Films with (110) faces that contain tin: band gap, electron affinity and ionisation energy

For 6 films with (110) faces that contain tin the band gap, electron affinity and ionisation energy were computed with LDA, using GPAW, and the results are listed below.

<table>
<tr><th>crystal</th><th>crystal structure</th><th>film</th><th>band gap (eV)</th><th>electron affinity (eV)</th><th>ionisation energy (eV)</th></tr>
<tr><td>ZrSnS4(110)</td><td>Imma</td><td>5.1 Å</td><td>0.863</td><td>5.30</td><td>6.2</td></tr>
<tr><td>SnS2(110)</td><td>I-42d</td><td>9.5 Å</td><td>1.254</td><td>5.14</td><td>6.4</td></tr>
<tr><td>ZnSnP2(110)</td><td>I-42d</td><td>7.9 Å</td><td>0.557</td><td>4.75</td><td>5.3</td></tr>
<tr><td>ZnSnSb2(110)</td><td>I-42d</td><td>4.4 Å</td><td>0.441</td><td>4.52</td><td>5.0</td></tr>
<tr><td>Sn(110)</td><td>diamond</td><td>9.5 Å, H-capped</td><td>0.547</td><td>4.09</td><td>4.6</td></tr>
<tr><td>SnPb2TeSe2(110)</td><td>I4/mmm</td><td>9.2 Å</td><td>0.202</td><td>4.07</td><td>4.3</td></tr>
</table>

At the top end of the band gap column sits SnS2(110) with 1.254 eV. At the bottom end sits SnPb2TeSe2(110) with 0.202 eV. The band gap and the ionisation energy broadly move together here. A larger band gap usually means a higher ionisation energy, though not in every case. Sn(110) goes against this. Its band gap is larger than that of ZnSnSb2(110) (0.547 eV against 0.441 eV), yet its ionisation energy is lower (4.6 eV against 5.0 eV).